Crystals that contain indium and their calculated density, mean nearest-neighbour distance and formation energy

For 10 crystals that contain indium, the table reports density, mean nearest-neighbour distance and formation energy as obtained from calculations with PBEsol. These calculations were carried out in GPAW. The mean atomic mass is included for reference. It is obtained from the formula rather than computed.

| crystal | structure | density (g/cm³) | mean atomic mass (u) | mean nearest-neighbour distance (Å) | formation energy (eV/atom) |
|---|---|---|---|---|---|
| AlIn3Sb4 | P3m1 | 5.403 | 107.31 | 2.755 | -0.072 |
| AlGaInSb3 | Pmm2 | 5.225 | 96.13 | 2.687 | -0.102 |
| Na4InBH8Cl2O8 | P-4m2 | 2.525 | 17.69 | 1.380 | -1.515 |
| In2AsP | F-43m | 5.231 | 83.88 | 2.570 | -0.206 |
| Mn3In2Ru3C2 | P4mm | 9.401 | 72.17 | 2.134 | 0.026 |
| InAu9Sn2 | P2 | 15.936 | 177.08 | 2.871 | -0.089 |
| Al3InCd2Se8 | C2 | 4.835 | 75.17 | 2.454 | -0.711 |
| In6As5N | P3m1 | 5.760 | 89.79 | 2.511 | -0.046 |
| In4As3P | Pmm2 | 5.426 | 89.38 | 2.590 | -0.204 |
| Ga2In2TeSe3 | Fmm2 | 5.954 | 91.70 | 2.659 | -0.409 |

Where the mean nearest-neighbour distance is larger, the mean atomic mass is usually higher as well. In2AsP runs against this tendency when compared with In6As5N. Its mean nearest-neighbour distance is larger, with 2.570 Å as opposed to 2.511 Å. Its mean atomic mass, however, is lower, with 83.88 u as opposed to 89.79 u.